## Calculated Debye temperature, minimum optical phonon frequency and longitudinal speed of sound of crystals of space group Pmmm

MACE-MPA-0 calculations in MACE give the Debye temperature, minimum optical phonon frequency and longitudinal speed of sound of the 11 crystals of space group Pmmm listed here.

| crystal | elastic Debye temperature (K) | min. optical phonon at Γ (cm⁻¹) | longitudinal speed of sound (km/s) |
|---|---|---|---|
| Mn2PdPt | 287.2 | 104 | 4.567 |
| Ta3NbRu4 | 296.4 | 27 | 4.740 |
| ZrTaSiGe | 323.2 | -66 | 5.009 |
| CoAgRu2 | 344.9 | 111 | 4.974 |
| Ti3TaSi2Ge2 | 356.2 | 21 | 5.454 |
| Ti2AlCu | 415.4 | 129 | 5.961 |
| AlFe2Cu | 418.8 | 114 | 5.640 |
| MnFe2Co | 470.9 | 127 | 5.849 |
| HfNb3O8 | 479.3 | 34 | 6.933 |
| ZrNb3O8 | 501.0 | 41 | 7.409 |
| TiNb3O8 | 545.0 | -89 | 7.729 |

Of all entries, TiNb3O8 has the highest Debye temperature (545.0 K) and Mn2PdPt the lowest (287.2 K). Longitudinal speed of sound and Debye temperature tend to rise together, with a higher longitudinal speed of sound mostly paired with a higher Debye temperature. ZrTaSiGe and CoAgRu2 run against this: ZrTaSiGe has the higher longitudinal speed of sound (5.009 km/s against 4.974 km/s), yet its Debye temperature is lower (323.2 K against 344.9 K). In the series TiNb3O8 545.0 K, ZrNb3O8 501.0 K, HfNb3O8 479.3 K, one element moves down its group and the Debye temperature falls at each step. A phonon frequency given here as negative is imaginary. The structure in question is therefore not stable in this form.